**Calculated minimum direct gap and mean nearest-neighbour distance for crystals of two elements**

The table below lists the minimum direct gap and mean nearest-neighbour distance of 17 crystals of two elements, all calculated with PBEsol+D3 in SIESTA.

```
crystal     structure  minimum direct gap (eV)  mean nearest-neighbour distance (Å)
Au2S            Pn-3m                      2.0                                 2.25
NaO             P-62m                      2.3                                 1.94
CsCl        rock salt                      5.1                                 3.44
GaN          wurtzite                      2.0                                 1.95
SiO2           P6_222                      5.9                                 1.62
Li2Se    antifluorite                      3.5                                 2.55
BaI2             Pnma                      3.5                                 3.46
Al2O3             R-3                      5.8                                 1.85
InS              C2/m                      1.2                                 2.55
CaS         rock salt                      3.0                                 2.80
BaBr2            Pnma                      4.4                                 3.23
MgF2           rutile                      6.7                                 1.99
SrO         rock salt                      3.2                                 2.55
Bi2Te3           R-3m                      0.2                                 3.10
CdP2           Pna2_1                      1.8                                 2.28
CaF2             Pnnm                      6.8                                 2.23
MgI2           P6_3mc                      3.8                                 2.92
```

There is no clear pattern linking the minimum direct gap to the mean nearest-neighbour distance in these data. The mean nearest-neighbour distance ranges from 1.62 Å for SiO2 up to 3.46 Å for BaI2.